# Computed lattice parameter a, maximum zone-centre phonon frequency without LO shift and minimum optical phonon frequency of crystals of space group P4/mmm that contain hydrogen

The table lists lattice parameter a, maximum zone-centre phonon frequency without LO shift and minimum optical phonon frequency for 9 crystals of space group P4/mmm that contain hydrogen. All values were calculated with PBE+D3(BJ) in GPAW 26.7.0.

```
crystal	a (Å)	max. phonon at Γ, no LO shift (cm⁻¹)	min. optical phonon at Γ (cm⁻¹)
Na5PH2	4.5784	764	109.8
K2CaH2Cl2	4.3937	1229	51.3
Rb2CaH2Cl2	4.5492	1041	41.6
K2CaH2Br2	4.4988	1107	39.1
Rb5PH2	5.5684	653	36.3
Cs2CaH2Cl2	4.7458	831	35.6
K2CaH2I2	4.6362	957	32.2
Na2CaH2Cl2	4.1331	1548	-334.4
CaAg2H2Cl2	4.0545	1664	-831.5
```

Crystals with a higher maximum zone-centre phonon frequency without LO shift mostly have a smaller lattice parameter a. The rule has exceptions. Compare Cs2CaH2Cl2 with Na5PH2. The maximum zone-centre phonon frequency without LO shift of Cs2CaH2Cl2 is higher: 831 cm⁻¹ against 764 cm⁻¹. The lattice parameter a of Cs2CaH2Cl2 is larger: 4.7458 Å against 4.5784 Å. Some phonon frequencies in the table may be negative. Each negative value represents an imaginary frequency. An imaginary frequency marks the structure as unstable in this form. Calculations of this kind do not show whether all of these crystals can be made. Some of them exist only on paper.